Crystals of space group R-3m and their maximum zone-centre phonon frequency without LO shift, shear modulus and Poisson's ratio

We report the maximum zone-centre phonon frequency without LO shift, shear modulus and Poisson's ratio of 10 crystals of space group R-3m. The values were obtained from SevenNet-0 calculations in SevenNet 0.13.0.

```
crystal   max. phonon at Γ, no LO shift (cm⁻¹)  shear modulus (GPa)  Poisson's ratio
AlAuO2                                     659                   57            0.354
HfNbB2                                     581                   86            0.337
Sc6InN7                                    638                   92            0.276
Al4Co                                      319                   22            0.397
AgHF2                                     1111                    4            0.453
CdSnF4                                     291                   16            0.412
YScTe2                                     201                   21            0.341
Ti3Nb2N5                                   593                   96            0.340
NiRuSi4                                    263                    3            0.488
Fe2NiCu                                    263                   63            0.324
```

On the whole, the shear modulus and the Poisson's ratio move in opposite directions, with a higher shear modulus mostly matching a lower Poisson's ratio. A departure from this pattern appears for Ti3Nb2N5 and Fe2NiCu. The shear modulus is higher for Ti3Nb2N5 (96 GPa) than for Fe2NiCu (63 GPa), yet the Poisson's ratio is higher for Ti3Nb2N5 (0.340) than for Fe2NiCu (0.324). The highest shear modulus in the table belongs to Ti3Nb2N5, at 96 GPa, and the lowest shear modulus to NiRuSi4, at 3 GPa.